For this screening we calculated the band gap and effective electron mass of 9 crystals that contain barium using TPSS as implemented in VASP 6.6.1, and the results are collected in the table. Structural relaxation was done in a separate step with r2SCAN, ahead of these calculations. The column with the mean atomic mass needs no calculation, since it follows from the chemical formula.

```
crystal,structure,band gap (eV),mean atomic mass (u),electron mass (mₑ)
BaHf2PbO6,Pmm2,3.662,80,0.92
Ba2SrTi3O9,Cm,2.189,43,0.81
BaTiO3,cubic perovskite,1.865,47,0.59
BaSrTiPbO6,Pmm2,1.466,58,0.52
Ba2ZrHfO6,P4/mmm,3.416,64,0.51
Ba2TiPbO6,Amm2,0.837,63,0.51
BaCaCu4O4,I-4m2,1.633,50,0.44
BaCu2O2,I4_1/amd,1.391,59,0.35
BaSn2PbO6,Pmm2,1.275,68,0.24
```

The largest effective electron mass belongs to BaHf2PbO6 and the smallest effective electron mass to BaSn2PbO6, with 0.92 mₑ and 0.24 mₑ respectively. The band gap and the effective electron mass follow each other fairly well. A larger band gap usually means a larger effective electron mass. Not every crystal fits, though. Ba2ZrHfO6 has a band gap of 3.416 eV against 1.865 eV for BaTiO3, but its effective electron mass, at 0.51 mₑ, is smaller than the 0.59 mₑ of BaTiO3. BaCu2O2 and Ba2TiPbO6 break the pattern as well: BaCu2O2 has the larger band gap (1.391 eV against 0.837 eV), yet its effective electron mass is smaller than that of Ba2TiPbO6 (0.35 mₑ against 0.51 mₑ).